The gap between filled and empty levels and substitution energy given below were computed for 10 gallium-doped crystals at the PBE level, with Quantum ESPRESSO 7.5 used for all runs.

| crystal | crystal structure | defect | gap between filled and empty levels (eV) | substitution energy (eV) |
|---|---|---|---|---|
| SnO2 | Cmmm | Ga-doped, −2.4% biaxial strain in the (110) plane, cell of 24 atoms | 0.00 | 1.339 |
| MgSnAs2 | I-42d | Ga-doped, cell of 32 atoms | 0.00 | 0.336 |
| MgZnSiGeO6 | R3 | Ga-doped, cell of 40 atoms | 0.00 | 4.521 |
| MgHfSi2O7 | C2 | Ga-doped, cell of 33 atoms | 0.00 | 5.350 |
| MgZn4CdO6 | P3m1 | Ga-doped, cell of 36 atoms | 0.00 | -0.620 |
| Si3GeO8 | P-4 | Ga-doped, cell of 24 atoms | 0.23 | 5.684 |
| HgSO4 | – | Ga-doped, sheet, cell of 24 atoms | 0.39 | -2.481 |
| Al5InP6 | Cm | Ga-doped, cell of 24 atoms | 1.67 | 0.457 |
| ScZnInO4 | Imma | Ga-doped, cell of 28 atoms | 2.08 | 4.202 |
| AlN | rock salt | Ga-doped, cell of 54 atoms | 4.18 | 2.778 |

When gap between filled and empty levels is compared with substitution energy, no clear pattern is found for these crystals. Averaged over the 7 crystals that contain oxygen, the gap between filled and empty levels comes to 0.39 eV, while the other crystals give a mean of 1.95 eV.